The formation energy, volume per atom and density of 9 crystals of three elements were calculated with PBE+D3(BJ) by means of VASP. The values are reported in the table below. No calculation enters the mean atomic mass, which is fixed by the formula of each crystal.

```json
[
  {"crystal": "SnSeS", "structure": "Cc", "formation energy (eV/atom)": -0.3470, "volume per atom (Å³)": 28.151, "density (g/cm³)": 4.5, "mean atomic mass (u)": 76.6},
  {"crystal": "Sc6TeSe5", "structure": "P3m1", "formation energy (eV/atom)": -1.4205, "volume per atom (Å³)": 22.527, "density (g/cm³)": 4.9, "mean atomic mass (u)": 66.0},
  {"crystal": "HfSn2S6", "structure": "P-3m1", "formation energy (eV/atom)": -0.9174, "volume per atom (Å³)": 22.197, "density (g/cm³)": 5.1, "mean atomic mass (u)": 67.6},
  {"crystal": "In2SeS", "structure": "R3m", "formation energy (eV/atom)": -0.5254, "volume per atom (Å³)": 27.690, "density (g/cm³)": 5.1, "mean atomic mass (u)": 85.2},
  {"crystal": "TiIN", "structure": "Pmmn", "formation energy (eV/atom)": -1.3452, "volume per atom (Å³)": 20.427, "density (g/cm³)": 5.1, "mean atomic mass (u)": 62.9},
  {"crystal": "GaInSe2", "structure": "Pm", "formation energy (eV/atom)": -0.4931, "volume per atom (Å³)": 26.745, "density (g/cm³)": 5.3, "mean atomic mass (u)": 85.6},
  {"crystal": "ZnSnO2", "structure": "Pmm2", "formation energy (eV/atom)": -1.1680, "volume per atom (Å³)": 16.445, "density (g/cm³)": 5.5, "mean atomic mass (u)": 54.0},
  {"crystal": "TaPt4S10", "structure": "C2/m", "formation energy (eV/atom)": -0.5385, "volume per atom (Å³)": 18.214, "density (g/cm³)": 7.8, "mean atomic mass (u)": 85.5},
  {"crystal": "TaSeS", "structure": "P-3m1", "formation energy (eV/atom)": -0.9868, "volume per atom (Å³)": 19.786, "density (g/cm³)": 8.2, "mean atomic mass (u)": 97.3}
]
```

As a rule, though not without exceptions, the crystals with the higher densities are those with the smaller volumes per atom. The tendency does not hold for In2SeS and Sc6TeSe5. Here In2SeS has the higher density (5.1 g/cm³, against 4.9 g/cm³ for Sc6TeSe5), but its volume per atom, 27.690 Å³, is larger than the 22.527 Å³ found for Sc6TeSe5. The higher density of In2SeS, which has the larger volume per atom, is explained by the mean atomic mass alone. For In2SeS it amounts to 85.2 u, whereas for Sc6TeSe5 it is 66.0 u. The highest density in the table is found for TaSeS (8.2 g/cm³), and the lowest density for SnSeS (4.5 g/cm³).